For 9 point defects in crystals that contain cobalt we calculated the substitution energy and maximum atomic spin moment with PBE in VASP 6.6.1, and the table collects the results.

```
crystal     crystal structure                      defect  substitution energy (eV)  max. spin moment of an atom (μB)
FeCo3B2                  Fmm2  Mn-doped, cell of 36 atoms                      -0.2                              2.45
FeCo                     R-3m  Rh-doped, cell of 32 atoms                      -0.1                              2.53
TaCo2             cubic Laves  Pd-doped, cell of 24 atoms                       0.6                              0.34
Al3CoNiPt                C2/m  Ir-doped, cell of 24 atoms                       0.1                              0.64
TaCo6Mo                P4/mmm  Re-doped, cell of 32 atoms                       0.1                              0.34
CaCoAgAs2               I-4m2  Ni-doped, cell of 30 atoms                      -0.5                              1.21
TiAl2CoPt2               Amm2   W-doped, cell of 36 atoms                       2.2                              0.43
CoCO3                    R-3c  Ni-doped, cell of 40 atoms                      -0.1                              2.58
V3Co2NiSi3               P3m1  Pd-doped, cell of 36 atoms                       0.6                              0.60
```

The substitution energy spans from -0.5 eV for Ni-doped CaCoAgAs2 up to 2.2 eV for W-doped TiAl2CoPt2. Roughly speaking, the crystals with the higher substitution energy are the ones with the smaller maximum atomic spin moment, though there are exceptions. Not every pair fits. For Ni-doped CoCO3 the substitution energy is -0.1 eV and for Ni-doped CaCoAgAs2 it is -0.5 eV, so Ni-doped CoCO3 is ahead there. Its maximum atomic spin moment, however, is larger: 2.58 μB for Ni-doped CoCO3, 1.21 μB for Ni-doped CaCoAgAs2. Comparing Pd-doped V3Co2NiSi3 with Re-doped TaCo6Mo likewise goes against the trend. With 0.6 eV, Pd-doped V3Co2NiSi3 has a higher substitution energy than Re-doped TaCo6Mo at 0.1 eV, but Pd-doped V3Co2NiSi3 ends up with a maximum atomic spin moment of 0.60 μB, which is larger than the 0.34 μB we get for Re-doped TaCo6Mo. These defect energies are for neutral defects, with atoms exchanged with the pure elements.